We report the minimum direct gaps of 18 crystals of two elements, calculated at the BLYP level with Quantum ESPRESSO 7.5. The structures used here come from relaxations with r2SCAN. Unlike the other columns, the mean atomic mass comes from the formula alone.

| crystal | structure | minimum direct gap (eV) | mean atomic mass (u) |
|---|---|---|---|
| B2O3 | Cmc2_1 | 9.06 | 14 |
| B2O3 | P3_121 | 6.80 | 14 |
| AlN | rock salt | 6.00 | 20 |
| SiO2 | P6_222 | 5.94 | 20 |
| SiO2 | C222_1 | 5.76 | 20 |
| KCl | rock salt | 5.18 | 37 |
| AlN | wurtzite | 4.57 | 20 |
| Li2S | antifluorite | 4.55 | 15 |
| HfO2 | P2_1/c | 4.24 | 70 |
| MgTe | wurtzite | 2.58 | 76 |
| MgTe | R3m | 2.56 | 76 |
| MgTe | zinc blende | 2.54 | 76 |
| MgTe | rock salt | 2.17 | 76 |
| MgTe | NiAs type | 2.03 | 76 |
| Mg2Si | antifluorite | 1.99 | 26 |
| TlS | I4/mcm | 1.07 | 118 |
| SiSn | I2_12_12_1 | 0.28 | 73 |
| Si11Sn | Cm | 0.25 | 36 |

With 9.06 eV, the minimum direct gap of B2O3 (Cmc2_1) is the largest in the set. At the other end, Si11Sn has 0.25 eV. Where the mean atomic mass is higher, the minimum direct gap is usually smaller. For MgTe (wurtzite) and Si11Sn, the trend is reversed: 76 u against 36 u in mean atomic mass, but 2.58 eV against 0.25 eV in minimum direct gap, so the minimum direct gap of MgTe (wurtzite) is larger.